We used VASP with r2SCAN to calculate the effective hole mass, effective electron mass, band gap and formation energy of 7 crystals of space group Cm. The table shows the values.

```
crystal         hole mass (mₑ)  electron mass (mₑ)  band gap (eV)  formation energy (eV/atom)
Mg4IBr7                  1.150                0.31           3.67                       -1.72
HgPb3Se2S2               0.458                0.32           0.66                       -0.44
Mg2ZnCd3Te2Se4           0.367                0.14           1.32                       -0.92
Zn4Cd2Te2SeS3            0.300                0.14           0.77                       -0.70
AlGaIn6N8                0.236                0.08           0.67                       -0.35
AlGa3InAs3P2             0.195                0.09           1.39                       -0.49
AlIn3SbAsP2              0.167                0.08           0.58                       -0.36
```

There is a tendency for the formation energy to decrease as the band gap increases. Compare AlGaIn6N8 and HgPb3Se2S2. The band gap is 0.67 eV for AlGaIn6N8 and 0.66 eV for HgPb3Se2S2. The formation energy of AlGaIn6N8, -0.35 eV/atom, is nevertheless higher than that of HgPb3Se2S2, -0.44 eV/atom. The largest band gap in the table is that of Mg4IBr7, 3.67 eV. The smallest is that of AlIn3SbAsP2, 0.58 eV.